The transverse speed of sound, volume per atom and density of 17 crystals that contain manganese are tabulated below. I obtained them from calculations with PET-OMat-S, carried out in UPET. I derived the mean atomic mass from each formula. It is not an output of the calculations.

```
crystal      structure  transverse speed of sound (km/s)  volume per atom (Å³)  density (g/cm³)  mean atomic mass (u)
Mn2HgTe3          Imm2                             1.492                  33.4            5.744                   116
MnCd4Te4Se         R3m                             1.588                  34.1            5.322                   109
Mn3Pd3AsP2         P-6                             1.804                  14.7            7.787                    69
Cs4MnNi3F12       R-3m                             2.178                  16.9            4.870                    50
LaMnBiO         P4/nmm                             2.377                  24.0            7.259                   105
MnZnS2              Cm                             2.547                  21.2            3.616                    46
V3Mn              Cmmm                             2.835                  12.7            6.813                    52
MnFe2            P-3m1                             3.023                  11.2            8.263                    56
Mn2Al4NiAg        Pmmm                             3.071                  13.7            5.832                    48
Mn2Fe3Ni3         Pmm2                             3.167                  11.1            8.501                    57
MnFe4Co3            Pm                             3.213                  11.5            8.227                    57
Mn3Co2RuGe6       Cmmm                             3.357                  15.0            7.564                    68
Na2MgMn3O8        R-3m                             3.548                  11.4            3.776                    26
MnCoRu2           P3m1                             3.693                  12.3           10.689                    79
MgMnC2O6           R-3                             4.019                  10.2            3.246                    20
MnMoP2           P-3m1                             4.023                  13.6            6.516                    53
MnNiB2P2            Pm                             4.096                  10.7            5.103                    33
```

Of all entries, MnNiB2P2 shows the highest transverse speed of sound (4.096 km/s), while Mn2HgTe3 shows the lowest transverse speed of sound (1.492 km/s). Sorting the table by volume per atom puts most crystals in roughly the reverse order by transverse speed of sound, so a larger volume per atom usually means a lower transverse speed of sound. Not every crystal fits. Compared with Mn2Fe3Ni3, MnMoP2 has a larger volume per atom (13.6 Å³ versus 11.1 Å³) but a higher transverse speed of sound (4.023 km/s versus 3.167 km/s).

I cannot judge from these calculations whether each of these crystals can be made. Some exist only as calculated structures on paper.